## Computed surface energy and mean nearest-neighbour distance for a set of films that contain tantalum

We calculated the surface energy and mean nearest-neighbour distance of 10 films that contain tantalum with PBE as implemented in GPAW, and the values are collected in the table.

```
crystal        crystal structure    film  surface energy (J/m²)  mean nearest-neighbour distance (Å)
TaVC2(11-20)                R-3m   9.2 Å                    3.1                               2.0908
TaMo5(010)                  Cmmm  13.5 Å                    2.8                               2.7075
TaMo(010)                   Cmmm  14.0 Å                    2.5                               2.7465
TaW2Si6(001)                Fmmm  13.8 Å                    2.2                               2.5851
TaWSi4(100)                 C2/m   4.0 Å                    2.1                               2.5476
TaSiC2(11-20)                R3m   4.8 Å                    1.9                               1.8997
TiTaNbC3(010)               Imm2   4.4 Å                    1.7                               2.1391
TiTaGe2(010)                Amm2   4.5 Å                    1.6                               2.6160
TaNbGa6(010)                C2/m   7.7 Å                    1.4                               2.6484
TaWO4(010)                  Cmmm  10.7 Å                    1.4                               1.9820
```

A comparison of the surface energy with the mean nearest-neighbour distance revealed no systematic connection for these crystals.